Calculated density of states near the Fermi level and Fermi velocity of crystals that contain niobium

Table 1 gives calculated values of density of states near the Fermi level and Fermi velocity for 13 crystals that contain niobium. The calculations used PBE and were run in VASP. Mean atomic masses are fixed by the composition. They do not depend on the calculations.

```
crystal    structure  DOS within 0.2 eV of the Fermi level (states/eV per atom)  mean atomic mass (u)  mean Fermi velocity (×10⁵ m/s)
NbW2Mo          Imm2                                                      0.426                   139                            7.45
NbGaGeC          R3m                                                      0.434                    62                            6.05
NbWMo2          Cmmm                                                      0.459                   117                            7.05
YNbTe2         P-3m1                                                      0.520                   109                            2.92
Nb2SiN        P4/mmm                                                      0.617                    57                            5.45
NbWC2           Pmm2                                                      0.624                    75                            3.61
TiNbN2          P3m1                                                      0.714                    42                            2.79
NbAl            R-3m                                                      0.735                    60                            4.71
YNbZnPt           Pm                                                      0.896                   111                            2.49
NbNiCu2        F-43m                                                      0.952                    70                            2.49
NbAlAgRu       F-43m                                                      1.018                    82                            2.45
NbNi3     Cu3Au type                                                      1.649                    67                            1.54
Ti3Nb         I4/mmm                                                      1.682                    59                            2.28
```

At 1.682 states/eV per atom, the density of states near the Fermi level of Ti3Nb is the highest in the set. At 0.426 states/eV per atom, that of NbW2Mo is the lowest. The data show a tendency for the density of states near the Fermi level and the Fermi velocity to move in opposite directions. A crystal with a higher density of states near the Fermi level mostly has a lower Fermi velocity. NbAl runs against this tendency when compared with YNbTe2. Its density of states near the Fermi level is higher, with 0.735 states/eV per atom as opposed to 0.520 states/eV per atom. Its Fermi velocity, however, is higher, with 4.71 ×10⁵ m/s as opposed to 2.92 ×10⁵ m/s. The mean density of states near the Fermi level is 0.503 states/eV per atom over the 3 crystals that contain tungsten. Over all other crystals it is 0.922 states/eV per atom.